## Transverse speed of sound, shear modulus, mean nearest-neighbour distance and Poisson's ratio for crystals of space group P-6 that contain phosphorus

Listed below are 6 crystals of space group P-6 that contain phosphorus. For each, the transverse speed of sound, shear modulus, mean nearest-neighbour distance and Poisson's ratio were calculated with PET-MAD-S 1.6, using UPET.

```
crystal,transverse speed of sound (km/s),shear modulus (GPa),mean nearest-neighbour distance (Å),Poisson's ratio
Ca3Ag3As2P,2.7,40.5,2.7995,0.24
Ca3Ag3BiP2,2.4,34.5,2.8287,0.25
TaNbP2,2.6,50.7,2.4414,0.34
Ca3Ag3AsP2,2.8,40.9,2.7789,0.25
Ca6Ag6SbAsP4,2.7,38.7,2.7996,0.25
Ca3Ag3SbP2,2.6,36.8,2.8141,0.25
```

The largest mean nearest-neighbour distance in the table belongs to Ca3Ag3BiP2, at 2.8287 Å. The smallest belongs to TaNbP2, at 2.4414 Å. Ranking the crystals by mean nearest-neighbour distance gives the list by shear modulus read backwards.